For 9 crystals that contain aluminium we collect here the shear moduli, obtained from calculations with PET-MAD-S 1.6+D3(BJ) in UPET 0.3.1. The mean atomic mass is included for reference. It comes from the formula, not from the calculations.

| crystal | shear modulus (GPa) | mean atomic mass (u) |
|---|---|---|
| Al4SbAs2P (Amm2) | 37 | 51.3 |
| Al6SbAsP4 (Cm) | 42 | 40.2 |
| AlGa2B3P6 (Cm) | 80 | 32.1 |
| AlBAsN (P-6m2) | 43 | 31.7 |
| Al4SbAs2P (Aem2) | 38 | 51.3 |
| ScAlInN3 (Cm) | 67 | 38.1 |
| Al2SiO5 (Cmcm) | 130 | 20.3 |
| Al2Ga2SbAs3 (Amm2) | 37 | 67.5 |
| Sc5AlIn2N8 (P2) | 143 | 37.1 |

- For the 5 crystals that contain arsenic, the shear modulus averages 39 GPa. The other crystals in the table average 105 GPa.
- As a rule, crystals with a higher mean atomic mass tend to have a lower shear modulus, though the tendency is not strict.
- A counterexample is provided by Sc5AlIn2N8 and AlBAsN. With a mean atomic mass of 37.1 u, Sc5AlIn2N8 lies above AlBAsN at 31.7 u, but its shear modulus, at 143 GPa, is higher than the 43 GPa found for AlBAsN.